### A table of crystals of space group R-3 with their mean nearest-neighbour distance and band gap

We list below the mean nearest-neighbour distance and band gap of 10 crystals of space group R-3. None of these numbers is measured: all come from LDA calculations run in CP2K.

| crystal | mean nearest-neighbour distance (Å) | band gap (eV) |
|---|---|---|
| ZnSnO3 | 2.010 | 1.53 |
| AgSbO3 | 2.070 | 0.00 |
| CuSnO3 | 2.022 | 0.00 |
| AlCoO3 | 1.846 | 1.18 |
| Si | 2.341 | 0.00 |
| CdGeO3 | 1.931 | 1.72 |
| MgZrB2O6 | 1.521 | 4.34 |
| NaLa2FeO6 | 1.970 | 0.76 |
| CaMgC2O6 | 1.469 | 5.12 |
| MgSnB2O6 | 1.515 | 4.09 |

The mean nearest-neighbour distance and the band gap tend to move in opposite directions: crystals with a larger mean nearest-neighbour distance usually have a smaller band gap. ZnSnO3 and AlCoO3 go against the tendency. Although the mean nearest-neighbour distance of ZnSnO3 is larger (2.010 Å versus 1.846 Å), its band gap is larger than that of AlCoO3 (1.53 eV versus 1.18 eV). Averaged over the 3 crystals that contain magnesium, the band gap is 4.52 eV, compared with 0.74 eV for the remaining crystals.